**Calculated values of band gap and ionisation energy across films with (11-20) faces that contain selenium**

Using GPAW at the HSE06@PBE level, we calculated the band gap and ionisation energy of 16 films with (11-20) faces that contain selenium. The results are tabulated below. The geometries used here were obtained from an earlier relaxation with r2SCAN.

| crystal | crystal structure | film | band gap (eV) | ionisation energy (eV) |
|---|---|---|---|---|
| Cd2SeS(11-20) | P3m1 | 8.4 Å | 2.521 | 6.58 |
| MgCdSeS(11-20) | P3m1 | 8.3 Å | 3.217 | 6.89 |
| Zn2CdSeS2(11-20) | P3m1 | 5.9 Å | 2.977 | 6.58 |
| Ca3SeS2(11-20) | P-6m2 | 8.0 Å | 3.166 | 5.24 |
| ZnCd2TeSe2(11-20) | P3m1 | 8.8 Å | 2.164 | 6.07 |
| MgSe(11-20) | wurtzite | 6.3 Å | 3.713 | 6.68 |
| ZnHgSeS(11-20) | P3m1 | 6.1 Å | 2.550 | 6.52 |
| Mg3HgSe2S2(11-20) | P3m1 | 8.3 Å | 2.951 | 6.65 |
| ZnBeCdSe3(11-20) | P3m1 | 7.9 Å | 2.850 | 6.39 |
| ZnCdTeSe(11-20) | R3m | 6.4 Å | 2.310 | 5.96 |
| Ca2TeSe(11-20) | R3m | 9.5 Å | 3.204 | 5.70 |
| MgHgSe2(11-20) | R3m | 8.6 Å | 2.173 | 6.36 |
| Cd2TeSe(11-20) | P3m1 | 8.9 Å | 2.169 | 6.04 |
| GeSnTeSe(11-20) | R3m | 6.3 Å | 0.970 | 5.02 |
| GeSn2Te2Se(11-20) | P3m1 | 4.3 Å | 1.361 | 5.03 |
| Zn2BeSeS2(11-20) | P3m1 | 5.6 Å | 3.217 | 6.67 |

On the whole, the ionisation energy tends to rise with the band gap. The tendency does not hold for Ca2TeSe(11-20) and Cd2SeS(11-20). The band gap is 3.204 eV for Ca2TeSe(11-20) and 2.521 eV for Cd2SeS(11-20), while the ionisation energy is 5.70 eV and 6.58 eV respectively, so the ionisation energy of Ca2TeSe(11-20) is lower. For the 6 entries that contain tellurium, the mean band gap comes to 2.030 eV. For all other entries it is 2.933 eV.